For this exercise I calculated the density of states near the Fermi level, Fermi velocity and formation energy of 11 crystals of three elements with LDA, running SIESTA 5.4.2, and collected the results in the table below. I did not calculate the mean atomic mass. It comes directly from the chemical formula.

| crystal | structure | mean atomic mass (u) | DOS within 0.2 eV of the Fermi level (states/eV per atom) | mean Fermi velocity (×10⁵ m/s) | formation energy (eV/atom) |
|---|---|---|---|---|---|
| TaAlIr2 | P4/mmm | 148 | 0.412 | 7.3 | -0.884 |
| NiPtSi | half-Heusler | 94 | 0.583 | 6.9 | -0.185 |
| TiNbB2 | P4/mmm | 41 | 0.343 | 6.8 | -0.553 |
| TaMoN2 | P-3m1 | 76 | 0.379 | 6.4 | -1.324 |
| TaMoN | P3m1 | 97 | 0.592 | 5.7 | -0.871 |
| TiAlCu2 | P4mm | 50 | 0.629 | 3.7 | -0.202 |
| NbCo2Rh | P4/mmm | 78 | 0.882 | 3.2 | -0.333 |
| CoNiPt2 | P3m1 | 127 | 1.172 | 3.2 | 0.051 |
| FeRu2Sn | Heusler | 94 | 0.762 | 3.1 | 0.099 |
| FeCoTe2 | P-4m2 | 92 | 0.827 | 2.6 | 0.075 |
| Sc2HfFe | P4/mmm | 81 | 1.042 | 2.6 | -0.035 |

I see a tendency for density of states near the Fermi level and Fermi velocity to move in opposite directions, with some exceptions. Compare CoNiPt2 with FeCoTe2: with density of states near the Fermi level values of 1.172 states/eV per atom and 0.827 states/eV per atom, the density of states near the Fermi level of CoNiPt2 is higher. Its Fermi velocity, however, is higher, at 3.2 ×10⁵ m/s against 2.6 ×10⁵ m/s. Among the 3 crystals that contain iron, the Fermi velocity averages 2.8 ×10⁵ m/s. The remaining crystals average 5.4 ×10⁵ m/s.